The table lists the Fermi velocity and density of states near the Fermi level of 14 crystals of two elements, calculated with WC in FLEUR MaX-R8.1. The structures were not relaxed with the method used here but with PBEsol. The mean atomic mass column is derived from the formula, not from the calculations.

| crystal | structure | mean atomic mass (u) | mean Fermi velocity (×10⁵ m/s) | DOS within 0.2 eV of the Fermi level (states/eV per atom) |
|---|---|---|---|---|
| PrO2 | fluorite | 58 | 0.4 | 2.43 |
| FePt3 | C2/m | 160 | 3.5 | 1.07 |
| NbW3 | Cu3Au type | 161 | 3.5 | 1.42 |
| ZrAl | Cmcm | 59 | 3.7 | 0.78 |
| RhMo2 | fluorite | 98 | 3.7 | 1.12 |
| VSi2 | I4/mmm | 36 | 5.0 | 0.40 |
| Ta2W | Fmmm | 182 | 5.6 | 0.92 |
| TaMo | R-3m | 138 | 5.8 | 0.92 |
| ZnRe | CsCl type | 126 | 5.9 | 0.80 |
| PdTe | NiAs type | 117 | 5.9 | 0.50 |
| Ga2Ru | P4/mmm | 80 | 8.6 | 0.36 |
| HfN | rock salt | 96 | 11.0 | 0.30 |
| InSn | C2/m | 117 | 13.1 | 0.47 |
| SnAs | rock salt | 97 | 15.1 | 0.31 |

The density of states near the Fermi level ranges from 0.30 states/eV per atom for HfN to 2.43 states/eV per atom for PrO2. In general, the density of states near the Fermi level is lower where the Fermi velocity is higher. An exception appears when ZnRe is compared with VSi2. With a Fermi velocity of 5.9 ×10⁵ m/s against 5.0 ×10⁵ m/s, ZnRe has the higher Fermi velocity, while its density of states near the Fermi level (0.80 states/eV per atom) is higher than that of VSi2 (0.40 states/eV per atom).